## Poisson's ratio, minimum direct gap and lattice parameter a of crystals of space group Fm-3m that contain chlorine, as calculated

Let's start with the table. It holds the Poisson's ratio, minimum direct gap and lattice parameter a of 8 crystals of space group Fm-3m that contain chlorine, all computed with PBEsol in VASP 6.6.1.

```
crystal     Poisson's ratio  minimum direct gap (eV)   a (Å)
Rb2SeCl6              0.265                    2.692   9.968
Rb2SnCl6              0.272                    2.454  10.095
Rb2ZrCl6              0.276                    3.540  10.103
Cs2PtCl6              0.258                    1.957  10.196
Cs2AgAsCl6            0.328                    2.240  10.290
Cs2PbCl6              0.273                    1.323  10.422
Cs2LiBiCl6            0.281                    3.912  10.488
Cs2CdPbCl6            0.331                    3.184  10.816
```

In general, a higher Poisson's ratio comes with a larger lattice parameter a in this table, with some exceptions. Not every pair fits. For Rb2SnCl6 the Poisson's ratio is 0.272 and for Cs2PtCl6 it is 0.258, so Rb2SnCl6 is ahead there. Its lattice parameter a, however, is smaller: 10.095 Å for Rb2SnCl6, 10.196 Å for Cs2PtCl6. Of all the crystals here, Cs2CdPbCl6 has the highest Poisson's ratio, at 0.331, and Cs2PtCl6 has the lowest, at 0.258.